## Computed band gaps for a set of crystals of space group P-3m1 that contain carbon

Using Quantum ESPRESSO, we computed the band gaps of 6 crystals of space group P-3m1 that contain carbon at the rSCAN level. The results are listed in the table. The crystal structures used in these calculations had been relaxed beforehand with r2SCAN. The mean atomic mass is determined by the composition and is therefore not an outcome of the calculations.

| crystal | mean atomic mass (u) | band gap (eV) |
|---|---|---|
| Nb6CN2 | 66.38 | 0.000 |
| Nb2CN | 52.96 | 0.000 |
| TaCrAlC | 67.98 | 0.000 |
| K2PtC2 | 59.46 | 0.996 |
| Rb2PtC2 | 78.01 | 1.172 |
| Cs2PtC2 | 96.98 | 1.300 |

Along the series K2PtC2 0.996 eV, Rb2PtC2 1.172 eV, Cs2PtC2 1.300 eV, in which a single element is replaced by the next member down its group, the band gap increases at every step. In general, the mean atomic mass increases with the band gap, so that a larger band gap mostly goes along with a higher mean atomic mass. Comparing K2PtC2 and TaCrAlC shows a deviation from this behaviour, since K2PtC2 combines a larger band gap (0.996 eV against 0.000 eV) with a mean atomic mass that is lower (59.46 u against 67.98 u).